VASP 6.6.1 was used to calculate maximum zone-centre phonon frequency without LO shift, lattice parameter a and density at the PBEsol level for 7 crystals of space group Pmmm that contain sulfur, and the table reports the values obtained.

\begin{tabular}{lrrr}
\hline
crystal & max. phonon at Γ, no LO shift (cm⁻¹) & a (Å) & density (g/cm³) \\
\hline
LiAlS2 & 511.9 & 3.33 & 1.94 \\
LiGaS2 & 355.0 & 3.39 & 2.72 \\
LiSbS2 & 424.9 & 3.49 & 3.64 \\
AgSbS2 & 285.4 & 3.51 & 5.14 \\
LiInS2 & 324.3 & 3.63 & 3.20 \\
Ge4TeSe2S & 181.9 & 3.95 & 5.75 \\
Pb4TeSe2S & 176.1 & 4.32 & 8.22 \\
\hline
\end{tabular}

Maximum zone-centre phonon frequency without LO shift ranges from 176.1 cm⁻¹ for Pb4TeSe2S to 511.9 cm⁻¹ for LiAlS2. A larger lattice parameter a is mostly accompanied by a lower maximum zone-centre phonon frequency without LO shift. LiSbS2 and LiGaS2 deviate from this tendency. LiSbS2 has the larger lattice parameter a of the two (3.49 Å against 3.39 Å), yet its maximum zone-centre phonon frequency without LO shift is higher than that of LiGaS2 (424.9 cm⁻¹ against 355.0 cm⁻¹). A close match in lattice parameter a between LiSbS2 and AgSbS2 (3.49 Å, 3.51 Å) is accompanied by a clear difference in maximum zone-centre phonon frequency without LO shift (424.9 cm⁻¹, 285.4 cm⁻¹). Going down the group in the series LiAlS2 511.9 cm⁻¹, LiGaS2 355.0 cm⁻¹, LiInS2 324.3 cm⁻¹, the maximum zone-centre phonon frequency without LO shift decreases monotonically.